Crystals of space group Amm2: mean nearest-neighbour distance, density and formation energy

7 crystals of space group Amm2 were calculated with MACE-MPA-0 in MACE. The table gives their mean nearest-neighbour distance, density and formation energy.

```
crystal,mean nearest-neighbour distance (Å),density (g/cm³),formation energy (eV/atom)
W2Mo2Si5Ge3,2.61,8.937,-0.2637
AlIn3AsP3,2.51,4.365,-0.2997
Al7Co4CuRh2,2.48,6.635,-0.6780
Li4Cu4As3P,2.48,4.827,-0.3816
PdRu3Si4,2.44,8.026,-0.4697
HfTiGe2O6,1.92,5.753,-2.4289
Al4SiSnO10,1.84,4.144,-2.7885
```

As a rule, the entries with higher formation energies also show larger mean nearest-neighbour distances. PdRu3Si4 and Al7Co4CuRh2 go against this: PdRu3Si4 has the higher formation energy (-0.4697 eV/atom against -0.6780 eV/atom), yet its mean nearest-neighbour distance is smaller, 2.44 Å against 2.48 Å. W2Mo2Si5Ge3 has the highest formation energy in the table, -0.2637 eV/atom, and Al4SiSnO10 the lowest, -2.7885 eV/atom.